Listed below are 8 crystals of space group Ima2 with their density, formation energy and band gap, as calculated with LDA in SIESTA 5.4.2.

| crystal | density (g/cm³) | formation energy (eV/atom) | band gap (eV) |
|---|---|---|---|
| NbCoMo | 9.753 | -0.12 | 0.000 |
| PbSeS | 7.220 | -0.41 | 0.000 |
| Cs2CoAsI | 5.205 | -0.59 | 0.000 |
| Ga2PN | 5.004 | -0.41 | 0.000 |
| AlIn3SbAsP2 | 4.929 | -0.22 | 0.208 |
| HfSiO4 | 3.071 | -3.27 | 5.111 |
| Mg2SeS | 2.749 | -1.39 | 2.707 |
| SiGeO4 | 2.232 | -2.33 | 4.120 |

The density ranged from 2.232 g/cm³ for SiGeO4 to 9.753 g/cm³ for NbCoMo. The table showed a tendency for crystals of higher density to have a smaller band gap. An exception was HfSiO4: its density of 3.071 g/cm³ was higher than the 2.749 g/cm³ of Mg2SeS, yet its band gap, 5.111 eV, was larger than that of Mg2SeS, 2.707 eV.